For 12 films that contain tellurium, the ionisation energy, band gap and electron affinity given here were obtained from calculations with HSE06, performed in the unnamed code. Structural relaxation preceded these calculations and was performed with PBEsol.

\begin{tabular}{lrrrrr}
\hline
crystal & crystal structure & film & ionisation energy (eV) & band gap (eV) & electron affinity (eV) \\
\hline
ZnHgTeSe(11-20) & R3m & 4.3 Å & 5.850 & 2.41 & 3.44 \\
Cd5TeSeS3(11-20) & R3m & 8.5 Å & 6.154 & 2.27 & 3.88 \\
Hg2TeSe(11-20) & P3m1 & 4.5 Å & 5.708 & 2.23 & 3.48 \\
CdHgTeS(11-20) & R3m & 6.5 Å & 5.839 & 1.79 & 4.05 \\
MgTe3(100) & P-42\_1m & 3.9 Å & 5.363 & 1.62 & 3.74 \\
ZrInAgTe3(010) & P2\_1/m & 8.2 Å & 5.253 & 1.11 & 4.14 \\
CdCu2SiTe4(100) & I-42m & 15.2 Å & 5.762 & 1.10 & 4.66 \\
Sn2Pb3Te4Se(100) & I4mm & 8.9 Å & 4.737 & 0.82 & 3.91 \\
Nb2Te3(010) & C2/m & 3.6 Å & 5.046 & 0.64 & 4.41 \\
RhAsTe(001) & – & 12 Å, As at the surface & 5.105 & 0.55 & 4.55 \\
Rh4As3PTe4(001) & – & 12 Å, P at the surface & 5.112 & 0.51 & 4.60 \\
Rh4BiAs3Te4(001) & – & 12 Å, Bi at the surface & 4.733 & 0.46 & 4.28 \\
\hline
\end{tabular}

The table shows a tendency for the band gap to increase along with the ionisation energy, such that crystals with a higher ionisation energy mostly have a larger band gap. A counterexample is provided by Rh4As3PTe4(001) and Sn2Pb3Te4Se(100). With an ionisation energy of 5.112 eV, Rh4As3PTe4(001) exceeds the 4.737 eV of Sn2Pb3Te4Se(100) in this respect, yet its band gap is smaller: 0.51 eV, as opposed to 0.82 eV for Sn2Pb3Te4Se(100). The 3 crystals that contain mercury have a mean band gap of 2.14 eV, while the remaining crystals have a mean of 1.01 eV.